The table below lists the work function and density of states near the Fermi level of 9 films with (010) faces, as calculated with r2SCAN in VASP.

| crystal | crystal structure | film | work function (eV) | DOS within 0.2 eV of the Fermi level (states/eV per atom) |
|---|---|---|---|---|
| TaW3Mo(010) | Fmm2 | 6.7 Å | 4.9 | 0.83 |
| TaAsP(010) | C2/m | 8.3 Å | 4.7 | 0.34 |
| NiSi(010) | Pmmn | 4.9 Å | 4.6 | 0.51 |
| NiSb2(010) | Pnnm | 6.3 Å | 4.4 | 0.82 |
| Ti2SiGe(010) | C2/m | 9.1 Å | 4.1 | 0.82 |
| TiMo3N2(010) | Imm2 | 6.3 Å | 3.8 | 0.59 |
| ThReB4(010) | Cmmm | 9.5 Å | 3.1 | 0.37 |
| HfWO4(010) | Cmmm | 10.4 Å | 3.0 | 0.56 |
| LaAu(010) | Cmcm | 17.0 Å | 2.7 | 0.86 |

The data do not show any evident connection between the work function and the density of states near the Fermi level. At the upper end of the range, LaAu(010) reaches a density of states near the Fermi level of 0.86 states/eV per atom. At the lower end stands TaAsP(010), with 0.34 states/eV per atom.